Using VASP at the PBEsol level, I obtained the formation energy and mean nearest-neighbour distance of 13 crystals of space group C2/m, as listed below.

```
crystal       formation energy (eV/atom)  mean nearest-neighbour distance (Å)
BiAs6                               0.10                                2.714
GaInSiO4                           −1.79                                1.858
Ga2In2SiO8                         −1.98                                1.850
CdPb3Se4                           −0.51                                2.917
Bi2Sb2Te3Se3                       −0.24                                2.890
Mg2SiGeO6                          −2.44                                1.878
SrCaMg4Sb4                         −0.73                                2.931
Al3Ni2Rh                           −0.79                                2.495
Ag3Mo5                              0.50                                2.580
Ti3NbO8                            −3.03                                1.967
TiRuBi2O6                          −1.52                                2.036
RbTaO3                             −2.69                                2.086
Sc2Ge2O7                           −2.64                                1.810
```

The formation energy is highest for Ag3Mo5, with 0.50 eV/atom, and lowest for Ti3NbO8, with −3.03 eV/atom. In most cases, the crystal with the higher formation energy also has the larger mean nearest-neighbour distance. The tendency does not hold for GaInSiO4 and RbTaO3: although the formation energy of GaInSiO4 (−1.79 eV/atom) is higher than that of RbTaO3 (−2.69 eV/atom), the mean nearest-neighbour distance of GaInSiO4 (1.858 Å) is smaller than that of RbTaO3 (2.086 Å).